We calculated the shear modulus, bulk modulus, formation energy and mean nearest-neighbour distance of 11 crystals that contain sodium with MACE-MPA-0, using MACE. The table collects the results.

| crystal | structure | shear modulus (GPa) | bulk modulus (GPa) | formation energy (eV/atom) | mean nearest-neighbour distance (Å) |
|---|---|---|---|---|---|
| NaGaCd2 | F-43m | 8 | 29 | -0.0522 | 3.09 |
| NaMn2InTe4 | I-42m | 8 | 31 | -0.3914 | 2.81 |
| Na2Pt4Se3S3 | Cm | 10 | 33 | -0.5934 | 2.50 |
| NaAgO | R3m | 13 | 52 | -0.6516 | 2.37 |
| Na12I2BrClO4 | I4/mmm | 24 | 31 | -1.4452 | 2.54 |
| NaGdGa6 | P4/mmm | 25 | 46 | -0.2629 | 2.99 |
| Na2Li2B2O5 | P1 | 26 | 56 | -2.2948 | 1.66 |
| K3Ba2NaSn2O8 | P1 | 27 | 45 | -1.8841 | 2.30 |
| NaLiCu2O4 | P-1 | 36 | 69 | -1.1586 | 1.95 |
| NaLiTa2O6 | R32 | 86 | 140 | -2.8186 | 2.04 |
| Na3TaNb2O9 | P-3m1 | 98 | 180 | -2.6377 | 2.16 |

Crystals with a higher shear modulus mostly have a lower formation energy. Na2Pt4Se3S3 and NaGdGa6 are one counterexample. The shear modulus of NaGdGa6 (25 GPa) is higher than that of Na2Pt4Se3S3 (10 GPa), but the formation energy of NaGdGa6 (-0.2629 eV/atom) is higher than that of Na2Pt4Se3S3 (-0.5934 eV/atom).

The formation energy ranges from -2.8186 eV/atom for NaLiTa2O6 up to -0.0522 eV/atom for NaGaCd2. Mean formation energy: -1.8415 eV/atom for the 7 crystals that contain oxygen, -0.3250 eV/atom for all others.